# Fermi velocity, density and density of states near the Fermi level across crystals that contain copper

What follows is a table of 16 crystals that contain copper. The Fermi velocity, density and density of states near the Fermi level in it were calculated at the LDA level with GPAW 26.7.0.

```
crystal                mean Fermi velocity (×10⁵ m/s)  density (g/cm³)  DOS within 0.2 eV of the Fermi level (states/eV per atom)
CuW (P4/nmm)                                     4.29           15.223                                                        0.5
TiTaCuRu (P4mm)                                  3.02           11.547                                                        0.6
NbAlCuPt (F-43m)                                 4.16           10.875                                                        0.6
Cu2AgGe (Heusler)                               10.11            9.458                                                        0.2
CuSn (P4/nmm)                                    9.36            8.487                                                        0.4
MgCuBi (half-Heusler)                            8.10            8.058                                                        0.2
AlCu3 (Fm-3m)                                   12.02            7.752                                                        0.3
LaCu2 (P6/mmm)                                   5.55            7.676                                                        0.6
LiZnCu2 (Heusler)                               11.21            7.184                                                        0.3
ZrAlCu2 (Heusler)                                7.18            7.138                                                        0.3
MgZnCu2 (Heusler)                               12.43            7.025                                                        0.3
MgCu2Ge (Heusler)                                7.66            6.908                                                        0.2
Li2CuAs (Heusler)                                5.95            5.020                                                        0.3
MgCuSe2 (P-6m2)                                  3.93            4.870                                                        0.4
CuS (wurtzite)                                   4.72            4.852                                                        0.7
Al3Cu (I4/mmm)                                  12.42            4.172                                                        0.3
```

If you sort by density, CuW comes out on top with 15.223 g/cm³ and Al3Cu at the bottom with 4.172 g/cm³. In this table I can't see any clear relation between Fermi velocity and density.